We calculated the shear modulus and Debye temperature of 20 crystals that contain molybdenum with PET-OMat-S, using UPET, and collected the results in the table below. The mean atomic mass needs no calculation of this kind, since the formula fixes it.

```
crystal       structure  shear modulus (GPa)  elastic Debye temperature (K)  mean atomic mass (u)
CrMoC2         P6_3/mmc               238.34                         874.25                    43
WMo2N3         P6_3/mmc               219.15                         668.30                    70
Ta2MoCN2           Amm2               162.92                         541.16                    83
Ta2WMoP4           P3m1               132.87                         475.04                    96
Co2Mo       cubic Laves               125.02                         513.49                    71
Ti2VMoSi8          C222               123.68                         702.73                    39
TiFe2Mo          P4/mmm                86.86                         461.14                    64
NbCo2Mo            Cmmm                74.59                         395.27                    77
WMoP2O10           P4mm                69.36                         541.48                    36
Li12MoTeN8        P-4m2                68.45                         708.71                    19
Li12ReMoN8        P-4m2                68.39                         660.87                    22
NbAl3Mo4         P4/mmm                67.62                         404.01                    70
ZrWMo2Si4          Pmm2                63.54                         384.94                    72
MoO3             P4/nmm                61.23                         520.48                    36
TiCoRuMo           Pmmm                42.15                         302.59                    76
Nb2Mo2Se5S           Pm                36.11                         282.04                    80
MoPb2            P6_222                33.82                         194.31                   170
LaVMo2             P2/m                29.71                         238.86                    95
Na4WMoO8          F-43m                28.59                         357.01                    36
MoSn3S8            R-3m                21.82                         264.74                    59
```

For the shear modulus, the range runs from 21.82 GPa for MoSn3S8 up to 238.34 GPa for CrMoC2. There is a tendency for a higher Debye temperature to come with a higher shear modulus, with some exceptions. The trend does not hold for Li12MoTeN8 and Ta2WMoP4. The Debye temperature is 708.71 K for Li12MoTeN8 and 475.04 K for Ta2WMoP4, while the shear modulus is 68.45 GPa for Li12MoTeN8, which is lower than the 132.87 GPa of Ta2WMoP4. A further exception shows up for MoO3 and NbCo2Mo. With 520.48 K against 395.27 K, MoO3 has the higher Debye temperature of the two, while its shear modulus (61.23 GPa) is lower than that of NbCo2Mo (74.59 GPa). The Debye temperature barely differs between WMo2N3 (668.30 K) and Li12ReMoN8 (660.87 K), yet the shear modulus is 219.15 GPa for the first and 68.39 GPa for the second.